Crystals of space group Imma: formation energy and effective electron mass

What follows is a table of 15 crystals of space group Imma. The formation energy and effective electron mass in it were calculated at the PBE level with Quantum ESPRESSO. The mean atomic mass isn't a calculated result. It follows directly from the chemical formula.

| crystal | mean atomic mass (u) | formation energy (eV/atom) | electron mass (mₑ) |
|---|---|---|---|
| Hf2SnN4 | 76 | −0.9405 | 0.30 |
| Ba2ZrHfSO5 | 66 | −3.0293 | 0.54 |
| Y2TaBiO7 | 62 | −2.8011 | 0.77 |
| BaSrCl2F2 | 56 | −3.2678 | 0.59 |
| Y2NbBiO7 | 54 | −2.7536 | 0.76 |
| GaInCdO4 | 52 | −1.5155 | 0.16 |
| LaGaO3 | 51 | −2.6369 | 0.41 |
| Zr2SnN4 | 51 | −0.8628 | 0.33 |
| BaSrF4 | 50 | −3.8938 | 0.54 |
| ZnCdSiS4 | 48 | −0.4941 | 0.16 |
| LaYZr2O7 | 47 | −3.4920 | 0.79 |
| ScInN2 | 47 | −0.7579 | 0.13 |
| AlInCdO4 | 45 | −1.8936 | 0.21 |
| Li2PtP2O7 | 32 | −1.9459 | 3.06 |
| Li2NiP2O7 | 21 | −2.0315 | 4.69 |

If you sort by effective electron mass, Li2NiP2O7 comes out on top with 4.69 mₑ and ScInN2 at the bottom with 0.13 mₑ. There is a general tendency for the formation energy to be lower when the effective electron mass is larger, but it is a tendency, not a strict rule. Li2NiP2O7 and BaSrF4 go against the trend. The effective electron mass is larger for Li2NiP2O7 (4.69 mₑ versus 0.54 mₑ), but the formation energy of Li2NiP2O7 (−2.0315 eV/atom) is higher than that of BaSrF4 (−3.8938 eV/atom). A word of caution: this kind of calculation says nothing about whether each crystal can actually be made, and some are known only on paper.